# Films with (111) faces: surface energy and work function

For 7 films with (111) faces, the surface energy and work function were calculated with PBE. The calculations were run in GPAW 26.7.0, and the results are collected in the table below.

| crystal | crystal structure | film | surface energy (J/m²) | work function (eV) |
|---|---|---|---|---|
| InAg3(111) | Cu3Au type | 9.8 Å | 0.61 | 4.36 |
| ZnAl3(111) | Cu3Au type | 7.0 Å | 0.70 | 4.06 |
| Cu3Au(111) | Cu3Au type | 10.9 Å | 1.14 | 4.85 |
| AlCu3(111) | Cu3Au type | 8.5 Å | 1.24 | 4.65 |
| Cu(111) | fcc | 6.3 Å | 1.34 | 4.71 |
| Rh(111) | fcc | 10.9 Å | 2.00 | 5.14 |
| TaIr3(111) | Cu3Au type | 6.8 Å | 2.68 | 5.18 |

The surface energy ranges from 0.61 J/m² for InAg3(111) to 2.68 J/m² for TaIr3(111). In general, the surface energy rises with the work function, though not in every case. The tendency does not hold for InAg3(111) and ZnAl3(111): InAg3(111) has the larger work function, 4.36 eV against 4.06 eV, but a lower surface energy, 0.61 J/m² against 0.70 J/m².